Density, formation energy and volume per atom of crystals of space group Cmm2

The following table holds calculated values. It gives the density, formation energy and volume per atom for 9 crystals of space group Cmm2. The calculations used PBEsol in VASP. The mean atomic mass is fixed by the composition. It was not calculated.

```
crystal     density (g/cm³)  mean atomic mass (u)  formation energy (eV/atom)  volume per atom (Å³)
Ba3ZrTi2O9             6.09                 49.53                      -3.278                 13.51
Zr2TiSiO8              4.94                 32.20                      -3.149                 10.83
SiGeSn2O8              6.24                 38.84                      -1.968                 10.33
ZrCoNi5Si6             6.53                 47.09                      -0.669                 11.98
Hf2WMoSi8              8.20                 71.79                      -0.456                 14.54
Cr5W3                 12.89                101.44                       0.130                 13.07
Hg8Te3SeS4             8.95                137.17                       0.133                 25.44
In2B2SbP3              5.04                 58.24                       0.151                 19.18
GaB3Sb2P2              5.09                 50.95                       0.187                 16.61
```

The largest volume per atom belongs to Hg8Te3SeS4. The smallest volume per atom belongs to SiGeSn2O8. In most cases, the crystal with the higher mean atomic mass also has the larger volume per atom. Cr5W3 and GaB3Sb2P2 form an exception. Cr5W3 has the higher mean atomic mass of the two, with 101.44 u against 50.95 u. Its volume per atom, however, is smaller, with 13.07 Å³ against 16.61 Å³.